Crystals that contain barium compared by effective hole mass, minimum direct gap and volume per atom

Below are 10 crystals that contain barium with their effective hole mass, minimum direct gap and volume per atom, all calculated with PBE using VASP.

```
crystal	hole mass (mₑ)	minimum direct gap (eV)	volume per atom (Å³)
BaSrHf2O6 (Fm-3m)	1.23	3.637	14.51
BaSrAs4O12 (P2/m)	3.04	3.238	13.61
Ba3Ti2SnO9 (Cmmm)	1.21	2.316	13.64
BaZr2PbO6 (Cmcm)	0.83	3.208	14.80
Ba2Ti2SO5 (Pmm2)	1.04	1.754	15.65
Ba2NF (P-3m1)	2.30	1.651	22.79
Ba2SrTi3O9 (P4mm)	1.28	2.375	13.11
BaHgGeSe4 (Ama2)	0.81	1.355	31.54
BaMgTe4 (P2_1/c)	0.43	1.136	36.52
BaTi2SnO6 (I4mm)	1.22	2.380	14.79
```

Crystals with a larger minimum direct gap mostly have a smaller volume per atom. BaSrHf2O6 and Ba2SrTi3O9 go against it. Although the minimum direct gap of BaSrHf2O6 (3.637 eV) is larger than that of Ba2SrTi3O9 (2.375 eV), its volume per atom (14.51 Å³) is larger than the 13.11 Å³ of Ba2SrTi3O9. The volume per atom ranges from 13.11 Å³ for Ba2SrTi3O9 to 36.52 Å³ for BaMgTe4. The mean volume per atom is 14.30 Å³ among the 7 crystals that contain oxygen and 30.28 Å³ among the rest.

Some of these crystals exist only on paper, and calculations like these do not show which can be made.